## Calculated volume per atom and minimum optical phonon frequency across crystals that contain zinc

The table below lists volume per atom and minimum optical phonon frequency for 8 crystals that contain zinc, all calculated with SG4 in VASP.

```
crystal             volume per atom (Å³)  min. optical phonon at Γ (cm⁻¹)
ZnHg3Te4 (P-43m)                  32.770                            16.74
Zn2GaAgTe4 (I-42m)                28.769                            37.78
Mg5ZnTe6 (P-31m)                  25.061                            42.28
ZnCu2GeSe4 (I-42m)                21.375                            56.15
ZnCdSeS (Pmm2)                    23.463                            57.45
Sc2ZnGa (P4/mmm)                  18.127                            63.64
ZnS (wurtzite)                    19.221                            65.50
TiZnO3 (R-3)                      10.273                           138.11
```

Looking at the minimum optical phonon frequency, TiZnO3 sits at the top with 138.11 cm⁻¹, while ZnHg3Te4 is at the bottom with 16.74 cm⁻¹. There is a clear tendency in the table for a higher minimum optical phonon frequency to come with a smaller volume per atom. The tendency does not hold for ZnCdSeS compared with ZnCu2GeSe4. Although the minimum optical phonon frequency of ZnCdSeS is higher, at 57.45 cm⁻¹ against 56.15 cm⁻¹, its volume per atom of 23.463 Å³ is larger than the 21.375 Å³ of ZnCu2GeSe4. Averaged over the 3 crystals that contain tellurium, the minimum optical phonon frequency is 32.27 cm⁻¹, compared with 76.17 cm⁻¹ for the rest.